Calculated effective hole mass and mean nearest-neighbour distance for crystals of space group Pmm2

For 9 crystals of space group Pmm2, the effective hole mass and mean nearest-neighbour distance given below were obtained from PBEsol calculations performed in VASP 6.6.1.

```
crystal	hole mass (mₑ)	mean nearest-neighbour distance (Å)
MgZnCd2Te4	0.211	2.715
Mg2Zn2Te3S	0.477	2.535
AlGaInAs3	0.088	2.493
Al2GaBAs4	0.190	2.340
NbAlPb2O6	0.464	2.040
SrCaTi2O6	1.299	2.019
ScZr2AuO6	1.764	2.012
NaLiMn2O4	0.873	1.988
VGaPb2O6	0.555	1.921
```

In most cases, the mean nearest-neighbour distance is smaller where the effective hole mass is larger. MgZnCd2Te4 and AlGaInAs3 run counter to this trend. The effective hole mass is 0.211 mₑ for MgZnCd2Te4 and 0.088 mₑ for AlGaInAs3, whereas the mean nearest-neighbour distance is 2.715 Å and 2.493 Å, so that the mean nearest-neighbour distance of MgZnCd2Te4 is larger despite its larger effective hole mass. The mean nearest-neighbour distance of MgZnCd2Te4, 2.715 Å, is the largest mean nearest-neighbour distance in the set. At the other end lies VGaPb2O6, with 1.921 Å.